This memo covers 13 crystals that contain strontium. For each one the table gives the band gap and effective electron mass, calculated with PBE+D3(BJ) in GPAW.

```
crystal    structure  band gap (eV)  electron mass (mₑ)
SrF2        fluorite           6.87               0.516
SrIF          P4/nmm           4.40               0.420
SrPbF4        P4/nmm           4.16               0.635
SrCa2SnF8       P4mm           3.79               1.296
Sr2SnPbF8       P4mm           3.42               0.665
SrO        rock salt           3.37               0.526
K2SrH2Br2     P4/mmm           2.96               0.746
BaSrH3NO6        P-6           2.90               3.041
SrS        rock salt           2.48               0.419
BaSrO2        P4/mmm           2.23               0.503
SrZrBr2O2       P4mm           2.14               0.917
SrZrI2O2        P4mm           1.13               0.714
SrGeCO          P3m1           0.88               0.152
```

Within this table, the effective electron mass does not follow the band gap in either direction. The effective electron mass ranges from 0.152 mₑ for SrGeCO to 3.041 mₑ for BaSrH3NO6.